Crystals that contain fluorine: band gaps

For 10 crystals that contain fluorine, band gaps were calculated with PBE+D3(BJ) using GPAW. The results are tabulated below. The underlying structures come from a prior relaxation with PBE. Unlike the other columns, the mean atomic mass comes from the formula alone.

```json
[
  {"crystal": "Na4PNF2 (P3m1)", "band gap (eV)": 0.0, "mean atomic mass (u)": 22},
  {"crystal": "Li3Ag2F5 (Immm)", "band gap (eV)": 1.3, "mean atomic mass (u)": 33},
  {"crystal": "Na2LiAg2F5 (Imm2)", "band gap (eV)": 0.8, "mean atomic mass (u)": 36},
  {"crystal": "BaLiGaF6 (P312)", "band gap (eV)": 6.1, "mean atomic mass (u)": 36},
  {"crystal": "BaLiGaF6 (P-31c)", "band gap (eV)": 6.1, "mean atomic mass (u)": 36},
  {"crystal": "Na3Ag2F5 (Immm)", "band gap (eV)": 1.0, "mean atomic mass (u)": 38},
  {"crystal": "NaAuF4 (I4/mcm)", "band gap (eV)": 2.1, "mean atomic mass (u)": 49},
  {"crystal": "CsBiF6 (R-3)", "band gap (eV)": 3.0, "mean atomic mass (u)": 57},
  {"crystal": "SrBrF (P4/nmm)", "band gap (eV)": 5.0, "mean atomic mass (u)": 62},
  {"crystal": "BaCdSbF (P4/nmm)", "band gap (eV)": 0.4, "mean atomic mass (u)": 98}
]
```

Averaged over the 4 crystals that contain sodium, the band gap is 1.0 eV. For the rest it is 3.6 eV. In this set, the mean atomic mass does not follow the band gap in any clear way.